### Computed densities of states near the Fermi level in crystals that contain palladium

The table below lists the densities of states near the Fermi level of 15 crystals that contain palladium, which I calculated with PBEsol in SIESTA. The mean atomic mass was derived from the formula rather than from the runs.

\begin{tabular}{lrr}
\hline
crystal & DOS within 0.2 eV of the Fermi level (states/eV per atom) & mean atomic mass (u) \\
\hline
Ni3PdSi3Ge (Pm) & 0.267 & 54.9 \\
PdGe (P2\_13) & 0.316 & 89.5 \\
CoPdSi2 (Pmn2\_1) & 0.342 & 55.4 \\
AuPdSn2 (P-3m1) & 0.358 & 135.2 \\
CuAg2PdSn2 (Immm) & 0.361 & 103.9 \\
LaGa3Pd2 (P6/mmm) & 0.396 & 93.5 \\
La2CuPdSb4 (P-4m2) & 0.418 & 116.9 \\
AuPd3Sn4 (C2/m) & 0.469 & 123.9 \\
Pd4SiGe (P-6m2) & 0.471 & 87.7 \\
YPd3 (Cu3Au type) & 0.471 & 102.0 \\
Hf2CoPd2Si4 (Imm2) & 0.510 & 82.3 \\
PdGe (P6\_3/mmc) & 0.559 & 89.5 \\
Fe3Pd4Pt (P4/mmm) & 0.752 & 98.5 \\
SrPd5 (P6/mmm) & 0.909 & 103.3 \\
Fe3Pd (Fm-3m) & 0.944 & 68.5 \\
\hline
\end{tabular}

Fe3Pd had the highest density of states near the Fermi level in the table (0.944 states/eV per atom), and Ni3PdSi3Ge had the lowest density of states near the Fermi level (0.267 states/eV per atom). There was no clear trend between the density of states near the Fermi level and the mean atomic mass in this set. AuPd3Sn4 and Pd4SiGe had nearly the same density of states near the Fermi level (0.469 states/eV per atom and 0.471 states/eV per atom) but clearly different mean atomic mass: 123.9 u against 87.7 u.